My calculations with r2SCAN in VASP gave the volume per atom and density of the 11 crystals of space group P-3m1 shown in the table. The mean atomic mass follows from the formula of each crystal and was not obtained from the calculations.

```
crystal,mean atomic mass (u),volume per atom (Å³),density (g/cm³)
TiTa,114,17.91,10.6
Ta4V6SiGe,94,14.78,10.6
Hg3Se2S,132,22.89,9.6
ZrPb2O6,67,12.14,9.1
HgPd2Te3,133,25.28,8.7
CrMo2N3,48,9.39,8.4
Eu2O3,70,14.32,8.2
Ti4AlInN2,45,13.72,5.5
Al2GaAs3,58,18.46,5.2
Cs2ZrF6,52,19.52,4.5
LaSc2AlO6,35,13.14,4.4
```

- The mean density is 5.0 g/cm³ among the 3 crystals that contain aluminium and 8.7 g/cm³ among those that do not.
- There is a rough trend in the table. The crystals with a higher mean atomic mass usually also have a higher density.
- An example that breaks the pattern is HgPd2Te3 compared with Ta4V6SiGe. Its mean atomic mass (133 u) is higher than that of Ta4V6SiGe (94 u), and still its density (8.7 g/cm³) is lower than the 10.6 g/cm³ of Ta4V6SiGe.
- I found that HgPd2Te3 is the less dense crystal even though its atoms are heavier than those of Ta4V6SiGe. This is because each atom in HgPd2Te3 takes up 25.28 Å³, while in Ta4V6SiGe it takes up 14.78 Å³. As density is mean atomic mass over volume per atom, the extra room is the reason.
- Likewise, Al2GaAs3 has a higher mean atomic mass than CrMo2N3 (58 u and 48 u), while the density I calculated for Al2GaAs3, 5.2 g/cm³, is lower than the 8.4 g/cm³ I got for CrMo2N3.
- Density is the mean atomic mass divided by the volume per atom. For Al2GaAs3 the volume per atom is 18.46 Å³, and for CrMo2N3 it is 9.39 Å³. This is why Al2GaAs3 is less dense than CrMo2N3, even though its atoms are heavier.

I should point out that these calculations cannot tell whether every one of these crystals can be made. Some of them exist only on paper.